## Effective hole mass and minimum direct gap across a set of single layers

The table summarizes PBE results from GPAW for the effective hole mass and minimum direct gap of 7 single layers. The structures used here come from a prior relaxation with PBE+D3(BJ).

| crystal | hole mass (mₑ) | minimum direct gap (eV) |
|---|---|---|
| GeSn2Se6 | 0.3 | 0.84 |
| Ga2SeS | 2.9 | 2.38 |
| WS2 | 0.4 | 1.92 |
| Sb4Te3Se3 | 0.6 | 0.97 |
| Hf3Se2S4 | 0.2 | 0.92 |
| Ga2InSe2S | 2.5 | 2.03 |
| Ga2TeSe | 0.2 | 1.27 |

Broadly, crystals with a larger minimum direct gap also tend to have a larger effective hole mass. Still, there are departures from the trend, such as Ga2TeSe and GeSn2Se6. Here Ga2TeSe has the larger minimum direct gap, at 1.27 eV against 0.84 eV, while its effective hole mass is smaller, at 0.2 mₑ against 0.3 mₑ. Splitting the table helps here: the 4 crystals that contain sulfur average 1.81 eV in minimum direct gap, the remaining ones 1.03 eV. The largest minimum direct gap in the table belongs to Ga2SeS (2.38 eV), and the smallest to GeSn2Se6 (0.84 eV).